Crystals of space group P-4m2: elastic constant C13, density and elastic constant C44

Here are 9 crystals of space group P-4m2, each with its elastic constant C13, density and elastic constant C44 as calculated by CHGNet 0.3.0. The calculations were run in the chgnet package.

```
crystal  C13 (GPa)  density (g/cm³)  C44 (GPa)
Mg2SeS        49.7             2.64         10
GaAlP2        65.8             3.15         24
GaAlAs2       46.7             4.32         16
Zn2SeS        31.7             4.61         26
GaAlSb2       39.8             4.74          8
Cd2SeS        47.1             4.99         14
MgHgSe2       37.7             5.49          6
HgCdSe2       38.8             6.45          3
Hg2SeS        42.5             7.42          8
```

No crystal here exceeds Hg2SeS in density, which reaches 7.42 g/cm³, and none falls below Mg2SeS, at 2.64 g/cm³. On the whole, the density and the elastic constant C44 move in opposite directions: where the density is higher, the elastic constant C44 is usually lower. One exception is Zn2SeS. Its density of 4.61 g/cm³ is higher than the 2.64 g/cm³ of Mg2SeS, but its elastic constant C44, at 26 GPa, is higher than that of Mg2SeS, at 10 GPa.